The table covers 13 crystals of space group P3m1. Their mean nearest-neighbour distance and maximum zone-centre phonon frequency without LO shift were obtained from calculations with GFN1-xTB in tblite 0.8.0. The mean atomic mass is not a result of the calculations. It follows from the formula.

```
crystal,mean nearest-neighbour distance (Å),mean atomic mass (u),"max. phonon at Γ, no LO shift (cm⁻¹)"
SnC7,1.62,25.3,1226.11
GaB5As2N4,1.77,27.5,1076.02
Si5Ge3C4,2.01,33.9,904.97
Si3PbC4,1.95,42.4,858.32
TiSi4C5,1.92,22.0,798.42
Si6Ge7Sn2C,2.38,57.9,684.55
Ge11C,2.38,67.6,522.21
In6As5N,2.52,89.8,433.91
Al4Ga2As5P,2.42,54.4,417.35
Nb2Mo2SeS7,2.45,56.8,396.20
In3AsP2,2.59,80.2,337.00
Al2Ga4SbAs5,2.48,69.1,333.77
SiGe4Sn3,2.52,84.3,286.32
```

Across the table, mean atomic mass and mean nearest-neighbour distance largely rise together. Ge11C has a higher mean atomic mass than Nb2Mo2SeS7, 67.6 u against 56.8 u, but a smaller mean nearest-neighbour distance, 2.38 Å against 2.45 Å. This runs against the trend. In the table, SnC7 has the smallest mean nearest-neighbour distance, 1.62 Å, and In3AsP2 the largest, 2.59 Å.